Elastic constant C12, lattice parameter a and maximum zone-centre phonon frequency without LO shift for a set of crystals of space group F-43m that contain platinum

Below are the calculated elastic constant C12, lattice parameter a and maximum zone-centre phonon frequency without LO shift of 8 crystals of space group F-43m that contain platinum. All values were obtained with SevenNet-0 in SevenNet 0.13.0.

| crystal | C12 (GPa) | a (Å) | max. phonon at Γ, no LO shift (cm⁻¹) |
|---|---|---|---|
| Zn2GaPt | 126 | 6.25 | 142 |
| AlCuAgPt | 168 | 6.21 | 209 |
| MgPt4Sn | 156 | 7.56 | 255 |
| TiCu2Pt | 180 | 6.06 | 166 |
| Mg2GaPt | 95 | 6.40 | 264 |
| TaMnAlPt | 183 | 6.18 | 295 |
| FePd2Pt | 189 | 6.18 | 172 |
| GaAg2Pt | 124 | 6.42 | 147 |

The maximum zone-centre phonon frequency without LO shift varies without clear dependence on the elastic constant C12 in this table. Although TiCu2Pt and TaMnAlPt differ little in elastic constant C12, with 180 GPa and 183 GPa, the maximum zone-centre phonon frequency without LO shift is 166 cm⁻¹ for TiCu2Pt and 295 cm⁻¹ for TaMnAlPt. At 295 cm⁻¹, the maximum zone-centre phonon frequency without LO shift of TaMnAlPt is the highest in the set. That of Zn2GaPt, 142 cm⁻¹, is the lowest.